The formation energy and estimated Vickers hardness in this table were calculated for 13 crystals of three elements with PET-OMat-S. The calculations were run in UPET. The mean atomic mass is not a result of the calculations but follows directly from the formula.

| crystal | structure | formation energy (eV/atom) | mean atomic mass (u) | estimated Vickers hardness (GPa) |
|---|---|---|---|---|
| Al3GaSb4 | Amm2 | -0.1442 | 79.71 | 4 |
| Al2SbAs | Pmm2 | -0.2882 | 62.66 | 5 |
| SiGe7Sn2 | Imm2 | 0.0473 | 77.39 | 5 |
| Ge2Sn5C3 | Imm2 | 0.6143 | 77.48 | 6 |
| Ga2AsP | Pmn2_1 | -0.3631 | 61.34 | 7 |
| Al3AsP2 | I-4m2 | -0.5737 | 36.30 | 7 |
| Si6Ge5Sn | P31m | 0.0528 | 54.20 | 7 |
| Si14GeSn | P-4m2 | 0.0415 | 36.53 | 8 |
| GaBP2 | R3m | -0.1544 | 35.62 | 11 |
| B2SbAs | P-4m2 | 0.2503 | 54.58 | 14 |
| AlB4P5 | Cm | -0.3183 | 22.51 | 16 |
| B3AsP2 | Pmm2 | -0.2696 | 28.22 | 21 |
| Si5SnN8 | R-3m | -0.6539 | 26.51 | 31 |

Of all entries, Al3GaSb4 has the lowest estimated Vickers hardness at 4 GPa, and Si5SnN8 the highest at 31 GPa. The estimated Vickers hardness and the mean atomic mass tend to move in opposite directions: a higher estimated Vickers hardness usually comes with a lower mean atomic mass. For B2SbAs (estimated Vickers hardness 14 GPa, mean atomic mass 54.58 u) and Al3AsP2 (estimated Vickers hardness 7 GPa, mean atomic mass 36.30 u), the tendency fails: the higher estimated Vickers hardness belongs to B2SbAs, yet its mean atomic mass is higher.